Computed minimum direct gap and ionisation energy for films that contain oxygen

Below are 13 films that contain oxygen with their minimum direct gap and ionisation energy, each calculated with HSE06@PBE using GPAW. The crystal structures were relaxed beforehand with PBEsol.

```
crystal         crystal structure    film  minimum direct gap (eV)  ionisation energy (eV)
SiO2(100)                  rutile   4.2 Å                      6.5                   10.24
MgSiO3(100)                  C2/m  18.5 Å                      6.6                    9.10
Al2SiGeO7(010)                 Cm  11.8 Å                      4.9                    8.50
TaAlO4(010)                  Pbcn  16.9 Å                      5.2                    8.36
Ga2O3(0001)                  R-3c  11.2 Å                      4.6                    8.21
LiTaO3(11-20)                 R3c   7.7 Å                      4.9                    8.19
LiNbO3(0001)                  R-3  18.9 Å                      5.9                    7.90
MgSnO3(0001)                  R-3  14.1 Å                      4.7                    7.44
Zn3CdO4(11-20)               P3m1   6.6 Å                      2.7                    7.33
Y2HfSiO7(010)                  Cm  13.8 Å                      5.6                    6.88
MgZnO2(11-20)                R-3m   9.0 Å                      2.9                    6.21
MgSnO2(010)                P2_1/m   5.3 Å                      2.4                    5.18
SrO(001)                rock salt  10.3 Å                      3.8                    4.82
```

Of all the crystals listed, SiO2(100) has the highest ionisation energy (10.24 eV) and SrO(001) the lowest (4.82 eV). There is a tendency for the minimum direct gap and the ionisation energy to rise together, so a larger minimum direct gap usually comes with a higher ionisation energy. The trend does not hold for Y2HfSiO7(010) and Ga2O3(0001). With 5.6 eV against 4.6 eV, Y2HfSiO7(010) has the larger minimum direct gap, and still its ionisation energy, at 6.88 eV, is lower than that of Ga2O3(0001), at 8.21 eV. Taking only the 4 crystals that contain silicon, the mean ionisation energy is 8.68 eV. The remaining crystals average 7.07 eV.